# Table of density of states near the Fermi level and Drude plasma energy for crystals that contain nickel

The table lists 12 crystals that contain nickel with their density of states near the Fermi level and Drude plasma energy. We calculate all values with PBEsol in VASP 6.6.1.

```
crystal           DOS within 0.2 eV of the Fermi level (states/eV per atom)  Drude plasma energy (eV)
NiPd (R-3m)                                                             1.6                       6.8
NiPt2 (fluorite)                                                        1.4                       4.2
Co2NiAg (Pmm2)                                                          1.2                       5.8
KNi2Se2 (I4/mmm)                                                        1.1                       3.3
Ta2Ni (I4/mcm)                                                          1.0                       4.0
MnNi2Pt (Cmmm)                                                          0.9                       5.6
NiCu2Ag (R3m)                                                           0.5                       6.1
In2Ni (I4/mcm)                                                          0.4                       6.5
Al2NiCu (P3m1)                                                          0.4                       6.2
AlNiAg (I4mm)                                                           0.4                       6.7
NiPtSi2 (P4mm)                                                          0.3                       4.7
AlNi2Cu (P4/mmm)                                                        0.3                       4.0
```

At the top of the Drude plasma energy scale stands NiPd, with 6.8 eV. At the bottom stands KNi2Se2, with 3.3 eV. The density of states near the Fermi level neither rises nor falls in any clear way with the Drude plasma energy here. The mean Drude plasma energy is 6.2 eV for the 3 crystals that contain silver and 5.0 eV for all others.